## Results for crystals of space group R3m that contain tellurium: density of states near the Fermi level, Fermi velocity and volume per atom

For 8 crystals of space group R3m that contain tellurium, the density of states near the Fermi level, Fermi velocity and volume per atom were calculated with PBE+D3(BJ), using VASP 6.6.1. The results are given in the table below. Unlike the other columns, the mean atomic mass comes from the formula alone, not from the calculations.

\begin{tabular}{lrrrr}
\hline
crystal & DOS within 0.2 eV of the Fermi level (states/eV per atom) & mean Fermi velocity (×10⁵ m/s) & mean atomic mass (u) & volume per atom (Å³) \\
\hline
BeSiTeC & 0.2 & 6.052 & 44 & 16.0 \\
Ni2TeS & 0.6 & 5.088 & 69 & 16.6 \\
NaGaTeSe & 0.8 & 3.597 & 75 & 27.2 \\
TiTeSe & 0.5 & 1.878 & 85 & 23.8 \\
SnTeSe & 0.6 & 6.668 & 108 & 27.2 \\
NbTe2 & 0.9 & 2.526 & 116 & 25.3 \\
Pt2TeS & 0.5 & 6.528 & 137 & 19.6 \\
TaTe2 & 0.9 & 2.705 & 145 & 25.6 \\
\hline
\end{tabular}

Averaged over the 3 crystals that contain selenium, the volume per atom is 26.1 Å³, compared with 20.6 Å³ for the rest. The volume per atom and the density of states near the Fermi level mostly move in the same direction. A crystal with a larger volume per atom usually also has a higher density of states near the Fermi level. Comparing SnTeSe with NbTe2 shows an exception. The volume per atom of SnTeSe is larger (27.2 Å³ against 25.3 Å³), while its density of states near the Fermi level is lower (0.6 states/eV per atom against 0.9 states/eV per atom). The same departure from the tendency is seen for TiTeSe relative to Ni2TeS. TiTeSe has a larger volume per atom, 23.8 Å³ as opposed to 16.6 Å³. Its density of states near the Fermi level is nevertheless lower, at 0.5 states/eV per atom compared with 0.6 states/eV per atom for Ni2TeS.